Below are the maximum atomic spin moments of 18 crystals of space group P1. We calculated them with r2SCAN, using VASP 6.6.1. The geometries come from an earlier relaxation with PBE+U. Bear in mind that the mean atomic mass is not a computed value. The formula fixes it.

```
crystal,mean atomic mass (u),max. spin moment of an atom (μB)
Ba6TiV5O18,47,1.7
Mn4Sn2Sb2O13,43,4.5
Sr4CrMo2O12,41,2.0
SrCo3O4,41,2.5
ZrV6Pb2O18,41,1.0
Mn8CoNiO10,36,4.4
K14Fe2O9,32,3.9
Ti2CrFeO6,30,3.6
Sr3FeSi5O14,30,3.7
SrMn2Si2O8,29,3.7
SrCr2P2O8,29,3.7
V4Fe2O9F3,29,4.1
MgV7O12,29,1.9
RbVS2O7,28,1.9
KCaCoF6,28,3.2
NaCrFeF6,27,3.7
K2CrSi3O9,24,2.1
LiCoP2O7,22,3.1
```

The mean atomic mass says little about the maximum atomic spin moment here. The two do not follow each other in any clear way. Of all the crystals here, Mn4Sn2Sb2O13 has the largest maximum atomic spin moment: 4.5 μB. At the other end sits ZrV6Pb2O18, with 1.0 μB. 3 crystals in the table contain manganese. Their mean maximum atomic spin moment is 4.2 μB. The rest average 2.8 μB.